A comparison of band gap and maximum atomic spin moment across crystals of space group Cmcm that contain oxygen

This table collects calculated band gap and maximum atomic spin moment for 6 crystals of space group Cmcm that contain oxygen. The calculations were carried out in CP2K 2026.2 with PBE. The crystal structures had already been relaxed with r2SCAN before these calculations were done.

| crystal | band gap (eV) | max. spin moment of an atom (μB) |
|---|---|---|
| NaV2O5 | 0.4 | 0.62 |
| CrNiO4 | 0.5 | 1.48 |
| VCrO4 | 0.8 | 2.91 |
| NbCrO4 | 1.1 | 2.96 |
| CrAsO4 | 0.7 | 2.99 |
| CrPO4 | 1.0 | 3.01 |

Crystals whose maximum atomic spin moment is larger mostly turn out to have a larger band gap as well. CrAsO4 goes against this. Its maximum atomic spin moment is larger than that of VCrO4 (2.99 μB against 2.91 μB), yet its band gap is smaller (0.7 eV against 0.8 eV). Although the maximum atomic spin moment of NbCrO4 (2.96 μB) is very close to that of CrAsO4 (2.99 μB), the band gap is quite different: 1.1 eV against 0.7 eV.